The table below lists the surface energy, work function and mean nearest-neighbour distance of 9 films with (001) faces, calculated with PBEsol in VASP.

```
crystal       crystal structure    film  surface energy (J/m²)  work function (eV)  mean nearest-neighbour distance (Å)
ZrB12(001)                Fm-3m   3.7 Å                    3.9                5.98                                1.747
OsO2(001)                rutile   8.0 Å                    2.3                4.11                                1.903
AuO2(001)              I4_1/amd   4.7 Å                    1.5                6.69                                2.112
Hf2NbC3(001)             I4/mmm   6.8 Å                    1.9                3.58                                2.219
Al2Co(001)               I4/mmm   8.3 Å                    1.8                3.38                                2.478
WMo(001)                 P2_1/m   5.1 Å                    3.6                4.38                                2.482
W2Mo(001)                I4/mmm   4.7 Å                    4.5                4.27                                2.644
LiGe(001)              I4_1/amd  17.1 Å                    0.5                3.35                                2.681
NaTl(001)                 Fd-3m   7.5 Å                    0.4                3.06                                3.264
```

As a rule, the larger the work function, the smaller the mean nearest-neighbour distance, though not without exceptions. One pair that goes against it is WMo(001) (work function 4.38 eV, mean nearest-neighbour distance 2.482 Å) and OsO2(001) (work function 4.11 eV, mean nearest-neighbour distance 1.903 Å). WMo(001) has the larger work function, yet its mean nearest-neighbour distance is larger. NaTl(001) has the largest mean nearest-neighbour distance, 3.264 Å, and ZrB12(001) the smallest, 1.747 Å.